Computed volume per atom, formation energy, effective electron mass and minimum direct gap of crystals of four elements

The table lists the volume per atom, formation energy, effective electron mass and minimum direct gap of 10 crystals of four elements. I calculated all values with PBEsol in VASP.

\begin{tabular}{lrrrrr}
\hline
crystal & structure & volume per atom (Å³) & formation energy (eV/atom) & electron mass (mₑ) & minimum direct gap (eV) \\
\hline
HfTiGeO6 & Imm2 & 9.625 & -2.514 & 0.59 & 0.7 \\
MgAlNO & Pmc2\_1 & 11.160 & -2.037 & 0.29 & 3.1 \\
K3TaNb2O9 & Amm2 & 12.769 & -2.683 & 0.45 & 2.3 \\
MgHgAs2O7 & C2 & 12.838 & -1.394 & 0.31 & 1.7 \\
Ba3HfTi2O9 & Cmm2 & 13.363 & -3.308 & 0.63 & 2.4 \\
Hf2Ge3SnO9 & P3m1 & 13.779 & -2.203 & 0.65 & 3.2 \\
BaZr3Pb2O9 & Amm2 & 14.561 & -2.840 & 0.77 & 3.4 \\
Ga2Cu2SeS3 & C2 & 19.037 & -0.573 & 0.10 & 0.7 \\
Sc2AlInSe6 & R3 & 23.276 & -1.119 & 0.55 & 0.8 \\
Ba8Sb4H2O & I4/mmm & 33.472 & -1.185 & 0.16 & 0.5 \\
\hline
\end{tabular}

Where the effective electron mass is larger, the formation energy is mostly lower. Sc2AlInSe6 does not follow this: its effective electron mass is larger than that of MgAlNO (0.55 mₑ against 0.29 mₑ), yet its formation energy is higher (-1.119 eV/atom against -2.037 eV/atom). Averaged over the 3 crystals that contain hafnium, the effective electron mass is 0.62 mₑ. For the rest it is 0.38 mₑ. Of the crystals in the table, BaZr3Pb2O9 has the largest effective electron mass, at 0.77 mₑ, and Ga2Cu2SeS3 has the smallest effective electron mass, at 0.10 mₑ.